We calculated the refractive index and maximum zone-centre phonon frequency without LO shift of 11 crystals that contain lead with PBEsol, using the unnamed code, and the results are collected in the following table. Only the mean atomic mass is taken directly from the formula rather than from the calculations.

```
crystal	structure	long-wavelength refractive index	mean atomic mass (u)	max. phonon at Γ, no LO shift (cm⁻¹)
CaTi2PbO6	Pmm2	2.377	44	748.7
TiZn2PbO6	R3	2.596	48	661.9
Sr4SnPbO8	C2/m	2.087	57	675.8
PbTiO3	P4mm	2.644	61	677.1
BaHf2PbO6	Imm2	2.321	80	806.3
ZrHf2Pb3O9	Pmm2	2.478	81	724.2
HfPbO3	R3m	2.432	87	570.8
PbCl2	Pnma	2.279	93	219.4
PbBrF	P4/nmm	2.353	102	262.4
BaPb3O4	I4mm	2.490	103	448.7
Pb5Br8Cl2	P4/n	2.503	116	187.2
```

As a rule, though not without exceptions, crystals whose mean atomic mass is higher have a lower maximum zone-centre phonon frequency without LO shift. Not all crystals follow this pattern. The mean atomic mass is higher for BaHf2PbO6 (80 u) than for TiZn2PbO6 (48 u), whereas the maximum zone-centre phonon frequency without LO shift of BaHf2PbO6 (806.3 cm⁻¹) is higher than that of TiZn2PbO6 (661.9 cm⁻¹). The maximum zone-centre phonon frequency without LO shift ranges from 187.2 cm⁻¹ for Pb5Br8Cl2 to 806.3 cm⁻¹ for BaHf2PbO6.